Listed below are 7 sheets that contain tellurium with their work function and density of states near the Fermi level. All values were computed with LDA using VASP. All calculations use structures previously relaxed with PBE+D3(BJ).

\begin{tabular}{lrrr}
\hline
crystal & form & work function (eV) & DOS within 0.2 eV of the Fermi level (states/eV per atom) \\
\hline
WTeC & single layer & 4.467 & 0.448 \\
WMoTe4 & single layer & 4.667 & 0.205 \\
MoTe2 & single layer & 4.687 & 0.266 \\
Hf4Te6SeS & single layer & 5.017 & 0.216 \\
Ti4Te6SeS & single layer & 5.133 & 0.476 \\
Zr4Te6SeS & single layer & 5.148 & 0.253 \\
ZrSnTe4 & 2 layers & 5.444 & 0.392 \\
\hline
\end{tabular}

The work function does not follow the density of states near the Fermi level in any consistent way here. Extremes of work function: maximum 5.444 eV (ZrSnTe4), minimum 4.467 eV (WTeC).